# Calculated mean nearest-neighbour distance and density of crystals that contain silver

The table below gives calculated mean nearest-neighbour distance and density for 10 crystals that contain silver, obtained with PBEsol as implemented in VASP 6.6.1.

| crystal | mean nearest-neighbour distance (Å) | density (g/cm³) |
|---|---|---|
| In2AgSn2 (I4mm) | 3.100 | 8.001 |
| Mg6AgAu (I4/mmm) | 2.993 | 4.891 |
| CuAgAuSn (Pmmm) | 2.863 | 11.965 |
| AlCuAg2 (I-4m2) | 2.726 | 8.584 |
| InCuAg (P3m1) | 2.687 | 9.289 |
| Ni2AgAu (Pmm2) | 2.661 | 12.695 |
| Ga2Ag2Te3Se (Fmm2) | 2.656 | 7.058 |
| Co2AgPd (P2/m) | 2.646 | 10.454 |
| TiAgRu2 (P4/mmm) | 2.623 | 10.087 |
| Ag2SeO4 (Fddd) | 1.852 | 5.867 |

The largest mean nearest-neighbour distance in the table belongs to In2AgSn2 (3.100 Å), and the smallest to Ag2SeO4 (1.852 Å). The density of a crystal here gives little indication of its mean nearest-neighbour distance.